# Properties of crystals of space group P-3m1 that contain nitrogen: density of states near the Fermi level, lattice parameter c and volume per atom

Listed here are 9 crystals of space group P-3m1 that contain nitrogen with their density of states near the Fermi level, lattice parameter c and volume per atom. The values were calculated with AM05, using VASP. The mean atomic mass is not a calculated result but follows directly from the formula.

```
crystal  DOS within 0.2 eV of the Fermi level (states/eV per atom)  c (Å)  mean atomic mass (u)  volume per atom (Å³)
HfRu2N3                                                      0.597   6.58                 70.44                  9.90
NbMo2N3                                                      0.638   7.31                 54.47                 10.10
MnAg2N2                                                      0.414   8.07                 59.74                 11.50
TaMoN2                                                       0.382   5.73                 76.23                 10.15
TaNbN2                                                       0.266   5.84                 75.47                 10.68
Hf2NbN3                                                      0.330   7.69                 81.98                 11.08
TiNb2N3                                                      0.434   7.57                 45.95                 10.05
Zr2NbN3                                                      0.373   7.75                 52.90                 11.38
CrMoN2                                                       0.645   5.35                 43.99                  8.81
```

A higher density of states near the Fermi level generally goes with a smaller volume per atom in this table, with some exceptions. One exception is MnAg2N2: its density of states near the Fermi level of 0.414 states/eV per atom is higher than the 0.266 states/eV per atom of TaNbN2, but its volume per atom, 11.50 Å³, is larger than that of TaNbN2, 10.68 Å³. No crystal in the table exceeds the density of states near the Fermi level of CrMoN2, which is 0.645 states/eV per atom, and none falls below that of TaNbN2, which is 0.266 states/eV per atom.